**Table of mean nearest-neighbour distance, maximum zone-centre phonon frequency without LO shift, elastic constant C44 and minimum optical phonon frequency for crystals that contain germanium**

This entry records mean nearest-neighbour distance, maximum zone-centre phonon frequency without LO shift, elastic constant C44 and minimum optical phonon frequency of 8 crystals that contain germanium. The values were calculated with PBEsol, using VASP.

```
crystal,structure,mean nearest-neighbour distance (Å),"max. phonon at Γ, no LO shift (cm⁻¹)",C44 (GPa),min. optical phonon at Γ (cm⁻¹)
ZrCoGe2,P4/nmm,2.535,311.6,105,99.0
CdGeN2,R3m,1.925,811.7,43,83.6
HfGeSe,P4/nmm,2.710,219.8,85,88.8
CaGe2,R-3m,2.711,225.6,42,143.1
GeSe,R3m,2.667,126.7,42,76.4
GeSb2Te2Se2,R-3m,2.875,175.4,55,32.6
ZnGeO3,R-3c,1.798,754.1,28,-124.4
Ge3N4,P6_3/m,1.836,890.3,66,105.5
```

A tendency showed between mean nearest-neighbour distance and maximum zone-centre phonon frequency without LO shift: as one rose, the other mostly fell. CaGe2 and GeSe did not fit the tendency. CaGe2 had the larger mean nearest-neighbour distance, 2.711 Å against 2.667 Å, and still the higher maximum zone-centre phonon frequency without LO shift, 225.6 cm⁻¹ against 126.7 cm⁻¹. Of the crystals listed, GeSb2Te2Se2 had the largest mean nearest-neighbour distance, 2.875 Å, and ZnGeO3 the smallest mean nearest-neighbour distance, 1.798 Å. Negative values in the phonon table stood for imaginary frequencies. Where they appeared, the structure was not stable in the form given.